# Table of change in volume per atom and distance to the site's neighbours for point defects in crystals that contain tellurium

The table holds calculated change in volume per atom and distance to the site's neighbours for 11 point defects in crystals that contain tellurium. The method was PET-OMAD-S, and the program was UPET.

```
crystal       crystal structure                      defect  change in volume (%)  mean distance to neighbours (Å)
ZnCuTeS                     R3m                    14.3% Sb                   3.7                           2.6424
AlCd2AgTe4                 Pmm2  Br-doped, cell of 32 atoms                   1.1                           3.0588
Mg3Te2Se                   C2/m                    12.5% Cl                   0.5                           2.9788
ZnTe                   wurtzite  Au-doped, cell of 36 atoms                   0.4                           2.6849
Ge4Sn2Te3Se3                 Cm  Bi-doped, cell of 36 atoms                   0.3                           3.0414
PtTe2                 CdI2 type  Br-doped, cell of 27 atoms                  -0.2                           2.7781
AlCuTe2                   I-42d  Zn-doped, cell of 32 atoms                  -0.3                           2.6208
Ge2TeS                       Pm                     12.5% P                  -0.9                           2.4787
PdTeSe                     P3m1   P-doped, cell of 27 atoms                  -0.9                           2.4377
Ag2Te                    P2_1/c   P-doped, cell of 24 atoms                  -2.0                           2.6574
MgHgTeSe                   Pmm2                     12.5% P                  -2.2                           2.4537
```

The distance to the site's neighbours ranges from 2.4377 Å for P-doped PdTeSe to 3.0588 Å for Br-doped AlCd2AgTe4. Crystals with a larger distance to the site's neighbours mostly have a larger change in volume per atom as well.

Not every pair follows the trend. Take Bi-doped Ge4Sn2Te3Se3 and ZnCuTeS with 14.3% Sb, with a distance to the site's neighbours of 3.0414 Å and 2.6424 Å. The change in volume per atom values are 0.3 % and 3.7 %. So the change in volume per atom of Bi-doped Ge4Sn2Te3Se3 is smaller, against the trend. ZnCuTeS with 14.3% Sb and P-doped Ag2Te have nearly the same distance to the site's neighbours, 2.6424 Å and 2.6574 Å. Their change in volume per atom differs clearly: 3.7 % against -2.0 %.